Calculated band gaps of crystals with the cubic perovskite structure

Set: 6 crystals with the cubic perovskite structure. Quantities: band gaps. Source: HLE17 calculations in VASP. Structures come from an earlier relaxation with r2SCAN. The column of mean atomic mass needs no calculation. The formula fixes it.

```
crystal,mean atomic mass (u),band gap (eV)
LaAlO3,43,2.5
KTaO3,54,2.3
RbTaO3,63,2.2
CsTaO3,72,2.0
LaAlS3,52,0.5
LaAlSe3,81,0.0
```

In most cases, where the band gap is larger, the mean atomic mass is lower. RbTaO3 goes against this. Its band gap is larger than that of LaAlS3 (2.2 eV against 0.5 eV). Yet its mean atomic mass is higher (63 u against 52 u). Split the table by whether the crystals contain lanthanum. The 3 that do have a mean band gap of 1.0 eV. The others have 2.2 eV. One element changes down a group: KTaO3 2.3 eV, RbTaO3 2.2 eV, CsTaO3 2.0 eV. The band gap falls at each step. Top of the range in band gap: LaAlO3, 2.5 eV. Bottom: LaAlSe3, 0.0 eV.